# Comparing films with (110) faces by ionisation energy, electron affinity and band gap

Here the calculated ionisation energy, electron affinity and band gap are shown for 6 films with (110) faces. The values come from PW91 calculations carried out in PySCF 2.15.1. The calculations start from structures that were relaxed earlier with PBE.

| crystal | crystal structure | film | ionisation energy (eV) | electron affinity (eV) | band gap (eV) |
|---|---|---|---|---|---|
| SnSe2(110) | I-42d | 17.8 Å | 6.2 | 5.056 | 1.10 |
| Rb2BrCl(110) | P4/mmm | 8.7 Å | 5.4 | 1.677 | 3.72 |
| CdTe(110) | zinc blende | 9.3 Å | 5.3 | 3.849 | 1.48 |
| InCuSe2(110) | I-42d | 6.2 Å | 5.2 | 4.331 | 0.87 |
| AlSb(110) | zinc blende | 19.8 Å | 4.8 | 4.117 | 0.70 |
| SnPbTe2(110) | P4/mmm | 9.7 Å | 4.3 | 3.931 | 0.38 |

Of the crystals in the table, SnSe2(110) has the highest ionisation energy, at 6.2 eV, and SnPbTe2(110) has the lowest, at 4.3 eV. In this table, a larger band gap mostly goes along with a higher ionisation energy. SnSe2(110) and Rb2BrCl(110) are one counterexample. The band gap of Rb2BrCl(110) (3.72 eV) is larger than that of SnSe2(110) (1.10 eV), but the ionisation energy of Rb2BrCl(110) (5.4 eV) is lower than that of SnSe2(110) (6.2 eV).